The table below lists the electron affinity, minimum direct gap and ionisation energy of 10 films with (100) faces, as calculated with HSE03 in VASP. A prior relaxation with r2SCAN provided the crystal structures on which these calculations are based.

| crystal | crystal structure | film | electron affinity (eV) | minimum direct gap (eV) | ionisation energy (eV) |
|---|---|---|---|---|---|
| ZrHfTi2O8(100) | Imm2 | 10.1 Å | 4.937 | 3.00 | 7.93 |
| Sc3InN4(100) | I4/mmm | 6.8 Å | 2.299 | 2.07 | 4.37 |
| Cd5Te4Se(100) | I-4m2 | 9.1 Å | 3.816 | 1.91 | 5.72 |
| Zn2AgBO4(100) | I-42m | 9.5 Å | 5.248 | 1.88 | 7.12 |
| Sn4PbSe5(100) | I4/mmm | 4.2 Å | 3.393 | 1.76 | 4.97 |
| Sc5InN6(100) | C2/m | 9.6 Å | 2.415 | 1.53 | 3.79 |
| GaIn2SbAs2(100) | Imm2 | 8.6 Å | 3.693 | 1.44 | 5.13 |
| Al2Ga3As5(100) | I-4m2 | 6.0 Å | 4.747 | 1.16 | 5.48 |
| Ga3Sb2As(100) | I-4m2 | 8.5 Å | 3.879 | 0.97 | 4.85 |
| In5Sb3P2(100) | Imm2 | 6.6 Å | 4.361 | 0.93 | 5.13 |

In general, a larger electron affinity goes along with a higher ionisation energy in these crystals, with some exceptions. One exception is Ga3Sb2As(100) compared with GaIn2SbAs2(100). Although the electron affinity of Ga3Sb2As(100) is larger, at 3.879 eV against 3.693 eV, its ionisation energy of 4.85 eV is lower than the 5.13 eV of GaIn2SbAs2(100). The comparison of In5Sb3P2(100) with Cd5Te4Se(100) gives another exception. Although the electron affinity of In5Sb3P2(100) is larger at 4.361 eV, against 3.816 eV for Cd5Te4Se(100), its ionisation energy of 5.13 eV is lower than the 5.72 eV found for Cd5Te4Se(100). For the 4 entries that contain indium, the electron affinity averages 3.192 eV, compared with 4.337 eV for all other entries. Of the crystals in the table, Zn2AgBO4(100) has the largest electron affinity, at 5.248 eV, and Sc3InN4(100) the smallest electron affinity, at 2.299 eV.